Computed mean nearest-neighbour distance, effective hole mass and effective electron mass for crystals that contain aluminium

Here are 11 crystals that contain aluminium, each with its mean nearest-neighbour distance, effective hole mass and effective electron mass as calculated using LDA in VASP 6.6.1.

```
crystal    structure  mean nearest-neighbour distance (Å)  hole mass (mₑ)  electron mass (mₑ)
AlIn6P7        I-4m2                                 2.49           0.159                0.08
Al2SeS           R3m                                 2.37           0.461                0.43
Ga3AlN4           Pm                                 1.90           0.601                0.23
Al4C3           R-3m                                 1.95           0.772                0.35
Al5InN6           R3                                 1.90           0.863                0.29
ScAl4GaN6       P3m1                                 1.90           0.876                0.96
BaHfAl2O6        R32                                 1.97           1.017                0.56
LuScAl2O6      P-3m1                                 1.90           1.060                0.43
Nb3Al3N8         P-6                                 1.86           1.331                0.83
Al3BiO6           R3                                 1.91           1.643                0.60
AlAgH2CO5       Imma                                 1.34           2.671                0.56
```

On the whole, crystals with a larger effective hole mass also have a larger effective electron mass, though the rule is not strict. The comparison of AlAgH2CO5 with ScAl4GaN6 goes against the trend. With 2.671 mₑ to 0.876 mₑ, AlAgH2CO5 has the larger effective hole mass, but with 0.56 mₑ to 0.96 mₑ, its effective electron mass is the smaller of the two.

A further exception comes from Al5InN6 and Al2SeS. The effective hole mass of Al5InN6 is larger, 0.863 mₑ compared with 0.461 mₑ, but its effective electron mass of 0.29 mₑ is smaller than the 0.43 mₑ found for Al2SeS. Among the 4 crystals that contain oxygen, the mean effective hole mass comes to 1.598 mₑ, whereas the other crystals average 0.723 mₑ. These results do not reveal whether each crystal can be produced in practice. A few of them exist only on paper.